Here we look at 17 crystals of two elements. Their elastic constant C13, maximum zone-centre phonon frequency without LO shift and longitudinal speed of sound, as listed below, are results of calculations with PBE, performed in VASP.

```
crystal,C13 (GPa),"max. phonon at Γ, no LO shift (cm⁻¹)",longitudinal speed of sound (km/s)
PdO (P4_2/mmc),141.6,567.49,5.095
MgTe (wurtzite),23.2,254.75,3.705
SiC2 (P3m1),66.9,1103.79,12.549
K3Sb (P6_3/mmc),3.7,128.15,3.002
NiPd (P4/mmm),153.7,236.52,5.090
CuI (wurtzite),24.0,136.13,3.239
HgTe (P3_221),7.2,166.81,1.601
ZrAl3 (I4/mmm),44.1,332.50,7.253
Li3Bi (P6_3/mmc),1.8,397.17,3.439
WSn2 (P6_222),91.5,204.86,4.319
Si2Sn (I-4m2),43.2,426.92,5.628
TiO2 (I4_1/amd),139.9,602.44,8.179
Nb2Mn (P-3m1),161.0,230.25,5.693
GeO2 (P4_12_12),7.3,889.15,3.646
Co2Cu (CdI2 type),91.8,281.50,5.663
Si3N4 (P6_3/m),104.6,1027.45,11.232
HfMn (WC type),60.7,175.36,3.533
```

The table suggests a connection between maximum zone-centre phonon frequency without LO shift and longitudinal speed of sound. Crystals with a higher maximum zone-centre phonon frequency without LO shift usually show a higher longitudinal speed of sound as well. The tendency does not hold for every pair. Compare GeO2 and Nb2Mn: GeO2 has the higher maximum zone-centre phonon frequency without LO shift (889.15 cm⁻¹ against 230.25 cm⁻¹), while its longitudinal speed of sound is lower (3.646 km/s against 5.693 km/s).

Li3Bi and NiPd likewise do not follow the pattern. Of the two, Li3Bi has the higher maximum zone-centre phonon frequency without LO shift (397.17 cm⁻¹, compared with 236.52 cm⁻¹ for NiPd). Its longitudinal speed of sound, however, is lower, with 3.439 km/s for Li3Bi and 5.090 km/s for NiPd. If we separate the 3 crystals that contain silicon from the rest, we find an average longitudinal speed of sound of 9.803 km/s for this group and 4.533 km/s for the remaining crystals. Among these crystals, the longitudinal speed of sound is highest for SiC2 and lowest for HgTe, with values of 12.549 km/s and 1.601 km/s respectively.